# Formation energy, density and volume per atom: results for crystals of space group Cmcm

This table holds formation energy, density and volume per atom for 8 crystals of space group Cmcm. The calculations used PBEsol as implemented in VASP.

\begin{tabular}{lrrr}
\hline
crystal & formation energy (eV/atom) & density (g/cm³) & volume per atom (Å³) \\
\hline
InI & -0.59 & 5.8 & 34.7 \\
Au2SiP2 & 0.11 & 8.4 & 19.1 \\
NaCoCl3 & -1.03 & 3.3 & 19.1 \\
LaCoSi2 & -0.80 & 6.1 & 17.4 \\
Na2FeO4 & -1.38 & 2.9 & 13.6 \\
MgCdHF3 & -2.11 & 4.3 & 12.5 \\
NaLiCrO4 & -2.02 & 2.8 & 12.5 \\
WC & 0.33 & 14.8 & 11.0 \\
\hline
\end{tabular}

Across the table, the formation energy ranges from -2.11 eV/atom for MgCdHF3 to 0.33 eV/atom for WC. In most cases, the crystal with the higher density also has the higher formation energy. The trend fails for MgCdHF3 and Na2FeO4. MgCdHF3 has the higher density of the two, 4.3 g/cm³ against 2.9 g/cm³. Still, its formation energy is lower, at -2.11 eV/atom against -1.38 eV/atom. The mean formation energy is -1.48 eV/atom for the 3 crystals that contain sodium and -0.61 eV/atom for the rest.